## Computed change in volume per atom and distance to the site's neighbours for indium-doped crystals that contain nitrogen

All values below are calculated results, not measurements: change in volume per atom and distance to the site's neighbours of 9 indium-doped crystals that contain nitrogen, obtained with PET-OMat-S using UPET.

| crystal | crystal structure | defect | change in volume (%) | mean distance to neighbours (Å) |
|---|---|---|---|---|
| NbN | NiAs type | In-doped, cell of 36 atoms | 0.946 | 2.33 |
| Hf3Sn3N8 | R-3m | In-doped, cell of 28 atoms | 0.597 | 2.30 |
| NaSnN | P6_3mc | In-doped, cell of 24 atoms | 0.133 | 2.27 |
| Sc3Al2N5 | R-3m | In-doped, cell of 40 atoms | 2.382 | 2.24 |
| Zn3N2 | Ia-3 | In-doped, cell of 40 atoms | 2.040 | 2.21 |
| MgHfN2 | I-42d | In-doped, cell of 32 atoms | 0.587 | 2.18 |
| BeSiN2 | Pna2_1 | In-doped, cell of 32 atoms | 4.472 | 2.08 |
| Ge2SiN4 | Cc | In-doped, cell of 28 atoms | 3.520 | 2.08 |
| Si3N4 | P6_3/m | In-doped, cell of 28 atoms | 5.111 | 2.04 |

Crystals with a larger distance to the site's neighbours tend to have a smaller change in volume per atom, though not without exceptions. In-doped NbN goes against this: its distance to the site's neighbours is larger than that of In-doped NaSnN (2.33 Å against 2.27 Å), yet its change in volume per atom is larger (0.946 % against 0.133 %). Another case of this kind concerns In-doped Sc3Al2N5 and In-doped MgHfN2. Of the two, In-doped Sc3Al2N5 has the larger distance to the site's neighbours, 2.24 Å as opposed to 2.18 Å, whereas its change in volume per atom is larger: 2.382 % against 0.587 % for In-doped MgHfN2. The largest change in volume per atom in the table belongs to In-doped Si3N4 (5.111 %), the smallest to In-doped NaSnN (0.133 %). For the 3 entries that contain silicon, the average change in volume per atom comes to 4.368 %, and for the remainder to 1.114 %.